**How crystals that contain tantalum compare in volume per atom and formation energy**

Using UPET and PET-OMAD-S, we calculated the volume per atom and formation energy for 8 crystals that contain tantalum, and the table shows the results.

```
crystal	volume per atom (Å³)	formation energy (eV/atom)
TaSiC2 (Pm)	12.180	0.06
Ti3TaSi8 (Pmm2)	14.062	-0.61
TaNbSi (Fmmm)	15.920	-0.61
Hf2TaVSi4 (Pmmm)	15.632	-0.39
Ta2VB6 (R-3m)	8.637	-0.73
ZrTa3Si4 (Pmm2)	16.188	-0.39
TaWN2 (Imm2)	10.380	-0.87
Ta3B3N8 (P-6)	11.028	-0.68
```

- Crystals with a larger volume per atom tend to have a higher formation energy as well, though not in every case.
- The trend does not hold for TaNbSi and TaSiC2. With 15.920 Å³ against 12.180 Å³, TaNbSi is the one whose volume per atom is larger, but its formation energy is lower (-0.61 eV/atom against 0.06 eV/atom).
- Of all the crystals here, ZrTa3Si4 has the largest volume per atom (16.188 Å³) and Ta2VB6 the smallest (8.637 Å³).
- Averaged over the 5 crystals that contain silicon, the volume per atom is 14.796 Å³. Averaged over all the others, it is 10.015 Å³.